# Table of band gap and ionisation energy: films that contain carbon

For each of 9 films that contain carbon, the table lists the band gap and ionisation energy. These are computed values, obtained with r2SCAN as implemented in GPAW.

```
crystal         crystal structure              film  band gap (eV)  ionisation energy (eV)
CsCN(010)                    Amm2             8.6 Å            5.0                     6.0
CsCSN(100)                   Pnma             4.0 Å            5.0                     6.1
GeSiC2(100)                 P-4m2   4.7 Å, H-capped            3.1                     5.1
SnC(110)              zinc blende   5.3 Å, H-capped            2.6                     4.8
SiC(110)              zinc blende  15.4 Å, H-capped            2.1                     5.2
HfSiC2(11-20)                P3m1             6.7 Å            1.4                     3.8
Rb2PdC2(11-20)              P-3m1             8.0 Å            1.0                     2.6
TiSi3C4(11-20)               P3m1             7.8 Å            1.0                     4.8
SiGe2C(11-20)                P3m1             7.1 Å            0.3                     4.8
```

The 5 crystals that contain silicon have a mean band gap of 1.6 eV. For the others, the mean is 3.4 eV. If one sorts the crystals by band gap, the ionisation energy mostly increases along with it: a larger band gap tends to come with a higher ionisation energy. Compare HfSiC2(11-20) with SiGe2C(11-20). The band gap of HfSiC2(11-20) is larger (1.4 eV against 0.3 eV), while its ionisation energy is lower (3.8 eV against 4.8 eV), contrary to the tendency.